Calculated values of the band gap, formation energy and mean nearest-neighbour distance for 12 crystals that contain scandium are collected in the table. The calculations used PBEsol in VASP. One column is not a calculated result: the mean atomic mass, which is fixed by the formula.

| crystal | mean atomic mass (u) | band gap (eV) | formation energy (eV/atom) | mean nearest-neighbour distance (Å) |
|---|---|---|---|---|
| LaScTa2O8 (P2) | 56.15 | 3.89 | -3.26 | 1.979 |
| ScAlIn2O6 (P-6m2) | 39.76 | 2.18 | -2.47 | 2.003 |
| Y2Sc5InN8 (P4/mmm) | 39.34 | 0.15 | -1.69 | 2.277 |
| Sc4InN5 (I4/m) | 36.47 | 0.90 | -1.62 | 2.192 |
| Y3ScP4 (Pm-3m) | 54.45 | 0.00 | -1.61 | 2.763 |
| ScAgSO (P3m1) | 50.22 | 0.00 | -1.52 | 2.208 |
| YScInN3 (P2/m) | 48.45 | 1.03 | -1.23 | 2.307 |
| ScHf4AlN2 (P-6m2) | 101.74 | 0.00 | -1.10 | 2.432 |
| ScTlAg2S4 (I-4) | 74.16 | 0.82 | -0.61 | 2.473 |
| Sc2GeTe2Se2 (R-3m) | 82.24 | 0.00 | -0.54 | 2.658 |
| ScGaIn2N4 (C2/m) | 50.04 | 0.89 | -0.44 | 2.209 |
| Sc4HgPb (P-6m2) | 97.94 | 0.00 | -0.42 | 2.941 |

With almost equal mean nearest-neighbour distance, 1.979 Å for LaScTa2O8 and 2.003 Å for ScAlIn2O6, the two crystals still differ clearly in band gap, 3.89 eV against 2.18 eV. In most cases, a crystal with a larger mean nearest-neighbour distance has a smaller band gap. Against this tendency, ScTlAg2S4 has a larger mean nearest-neighbour distance than ScAgSO (2.473 Å against 2.208 Å) and still a larger band gap (0.82 eV against 0.00 eV). Grouping the crystals helps here: the 3 that contain oxygen have a mean band gap of 2.02 eV, the rest a mean of 0.42 eV.